For 8 crystals of four elements, the volume per atom, minimum direct gap and density shown below come from calculations with revTPSS, run in VASP 6.6.1.

| crystal | structure | volume per atom (Å³) | minimum direct gap (eV) | density (g/cm³) |
|---|---|---|---|---|
| Al2GaBN4 | I-42m | 9.428 | 2.998 | 4.2 |
| ZrHfGe2O8 | I-4 | 10.553 | 4.111 | 7.1 |
| KLaTi2O6 | P4/mmm | 12.086 | 2.129 | 5.1 |
| Ca2ZrTiO6 | P4/mmm | 12.934 | 2.088 | 4.0 |
| K2TaNbO6 | P4mm | 13.018 | 2.459 | 5.7 |
| KLaHf2O6 | P4/mmm | 13.821 | 3.737 | 7.6 |
| TiGeSeO2 | Pmm2 | 15.507 | 0.643 | 5.0 |
| CsLiSO | P3m1 | 25.956 | 1.242 | 3.0 |

Looking at minimum direct gap alone, ZrHfGe2O8 leads with 4.111 eV, and TiGeSeO2 trails with 0.643 eV. As a rule, density and minimum direct gap rise together in this table. Not every pair fits. With a density of 5.1 g/cm³, KLaTi2O6 is ahead of Al2GaBN4 at 4.2 g/cm³, but its minimum direct gap of 2.129 eV is smaller than the 2.998 eV of Al2GaBN4.